**Project table of films with (0001) faces that contain rhodium with mean nearest-neighbour distance, density of states near the Fermi level and work function**

For this entry we calculated the mean nearest-neighbour distance, density of states near the Fermi level and work function of 10 films with (0001) faces that contain rhodium, using PBEsol as implemented in VASP.

```
crystal         crystal structure                     film  mean nearest-neighbour distance (Å)  DOS within 0.2 eV of the Fermi level (states/eV per atom)  work function (eV)
CuRh(0001)                      –   8 Å, Rh at the surface                               2.5234                                                      0.986                5.59
AlRh3(0001)              P6_3/mmc                    6.5 Å                               2.6131                                                      1.335                4.92
NiPtRh(0001)                    –  13 Å, Rh at the surface                               2.5361                                                      1.413                5.24
CoRh2Si2(0001)                  –  10 Å, Co at the surface                               2.3542                                                      0.769                4.56
PtRh2Si2(0001)                  –  10 Å, Pt at the surface                               2.3802                                                      0.277                4.89
Rh3Si2(0001)                P-3m1                   10.1 Å                               2.3883                                                      0.546                4.65
Rh3Ru2(0001)                    –  11 Å, Ru at the surface                               2.6101                                                      1.518                5.41
Rh(0001)                      hcp                    4.3 Å                               2.6038                                                      1.866                5.30
NiRh2Si2(0001)                  –  10 Å, Ni at the surface                               2.3468                                                      0.267                4.61
Pd2Rh3(0001)                    –  11 Å, Pd at the surface                               2.6644                                                      1.926                5.24
```

Crystals with a higher density of states near the Fermi level tend to have a larger work function as well, though this is a tendency and not a strict rule. Take Pd2Rh3(0001) (density of states near the Fermi level 1.926 states/eV per atom, work function 5.24 eV) and CuRh(0001) (density of states near the Fermi level 0.986 states/eV per atom, work function 5.59 eV). The first has the higher density of states near the Fermi level, but its work function is smaller, which goes against the trend. The work function ranges from 4.56 eV for CoRh2Si2(0001) up to 5.59 eV for CuRh(0001). For the 4 entries that contain silicon, the mean work function comes to 4.68 eV. For all other entries it is 5.28 eV.